Using r2SCAN+D3(BJ) in GPAW, I worked out the elastic constant C12, elastic constant C13, elastic constant C11 and elastic constant C33 for 7 crystals that contain tin, and these calculated values make up the table below.

| crystal | structure | C12 (GPa) | C13 (GPa) | C11 (GPa) | C33 (GPa) |
|---|---|---|---|---|---|
| SnSeS | P-3m1 | 33.7 | 12 | 123.3 | 29.02 |
| SnSeS | P3m1 | 33.3 | 12 | 123.2 | 29.56 |
| HfSnS4 | P3m1 | 32.5 | 10 | 144.0 | 33.57 |
| SnSe2 | CdI2 type | 30.0 | 13 | 112.2 | 28.50 |
| SnTe2 | R-3m | 28.4 | 19 | 68.5 | 30.56 |
| SnSe2 | R-3m | 26.9 | 10 | 110.6 | 26.11 |
| NaSnP | P6_3mc | 21.3 | 18 | 91.7 | 48.70 |

Averaged over the 4 crystals that contain selenium, the elastic constant C13 is 12 GPa, compared with 16 GPa for the rest. On the whole, crystals with a higher elastic constant C13 have a lower elastic constant C11, although the pattern is not perfect. SnSeS (P-3m1) and SnSe2 (R-3m) are a case where the tendency fails, since SnSeS (P-3m1) has the higher elastic constant C13 (12 GPa compared with 10 GPa) but an elastic constant C11 that is higher (123.3 GPa compared with 110.6 GPa).